For this exercise, the density and volume per atom of 8 crystals that contain cobalt were calculated with PET-OMat-S, using UPET, and collected in the table below. Unlike the other columns, the mean atomic mass was not calculated but taken from the chemical formula.

```
crystal,structure,density (g/cm³),volume per atom (Å³),mean atomic mass (u)
CoAuSn2,P3m1,10.19,20.1,123.33
Ta4Co6CuAg,Cm,12.84,13.5,104.07
CoReGe2,P2_1,11.51,14.1,97.60
Fe4CoNiPt2,Cm,11.98,12.7,91.40
AlCo2Ir,Immm,11.13,12.6,84.27
FeCo6Pd,Pmm2,9.39,11.4,64.48
SrCoSeO2,P4/mmm,5.23,16.3,51.50
Cr2CoO4,spinel,4.93,10.9,32.42
```

Of all entries, Ta4Co6CuAg had the highest density (12.84 g/cm³) and Cr2CoO4 the lowest density (4.93 g/cm³). As a rule, though not without exceptions, the crystals with the higher density were also those with the higher mean atomic mass. This did not hold for Fe4CoNiPt2 and CoAuSn2. Although the density was higher for Fe4CoNiPt2 (11.98 g/cm³) than for CoAuSn2 (10.19 g/cm³), the mean atomic mass of Fe4CoNiPt2 (91.40 u) was lower than that of CoAuSn2 (123.33 u). For CoAuSn2 the mean atomic mass was higher than for Fe4CoNiPt2, but the density was lower. The volume per atom explained this: 20.1 Å³ for CoAuSn2, 12.7 Å³ for Fe4CoNiPt2. With density equal to mean atomic mass over volume per atom, the larger volume gave CoAuSn2 the lower value.